Below are 18 crystals that contain gallium with their density, formation energy and mean nearest-neighbour distance. The values come from calculations with PBEsol, run in the unnamed code. The calculations do not give the mean atomic mass. The formula does.

```
crystal,structure,mean atomic mass (u),density (g/cm³),formation energy (eV/atom),mean nearest-neighbour distance (Å)
AlGa2Cu3S6,C2/m,45.8,4.1,-0.5075,2.192
ScGaIn2N4,R-3m,50.0,7.3,-0.4214,2.226
AlGa3AsN3,P3m1,44.1,5.4,-0.3460,1.993
AlGaIn2Sb2As2,Fmm2,90.0,5.3,-0.1531,2.578
AlGa7Bi8,P-4m2,136.7,7.1,0.0635,2.743
AlGa2InO6,P-3m1,37.7,5.9,-2.0450,1.960
GaTe,I4/mcm,98.7,6.2,-0.2015,2.812
YSc3Ga2N6,P3m1,37.3,5.6,-1.3294,2.215
Ga2InSbAs2,Imm2,87.6,5.5,-0.1832,2.516
GaIn3Sb4,Pm,112.7,5.7,-0.0667,2.737
LiGaGe,P6_3mc,49.8,4.9,-0.2943,2.591
Ti2Ga,P6_3/mmc,55.2,5.9,-0.4472,2.620
Ga2CuAgSe4,I-4,78.3,5.7,-0.4262,2.429
Ga3AlN4,Amm2,36.5,5.2,-0.7519,1.905
GaAlSb2,Pmn2_1,85.1,4.9,-0.1097,2.649
AlGa7Sb8,P-4m2,93.1,5.4,-0.1195,2.648
InGaZnO4,Imma,44.8,6.5,-1.6819,2.019
Ga2TlCuTe4,I-42m,114.7,6.0,-0.0880,2.653
```

Crystals with a higher mean atomic mass mostly have a larger mean nearest-neighbour distance. Compare Ga2InSbAs2 and Ti2Ga. Ga2InSbAs2 has a higher mean atomic mass, 87.6 u against 55.2 u. Yet its mean nearest-neighbour distance is smaller, 2.516 Å against 2.620 Å.

Compare also Ga2CuAgSe4 with LiGaGe. Ga2CuAgSe4 has the higher mean atomic mass of the two (78.3 u and 49.8 u). Even so, the mean nearest-neighbour distance of Ga2CuAgSe4 is smaller: 2.429 Å, against 2.591 Å for LiGaGe. The mean nearest-neighbour distance is largest for GaTe (2.812 Å) and smallest for Ga3AlN4 (1.905 Å).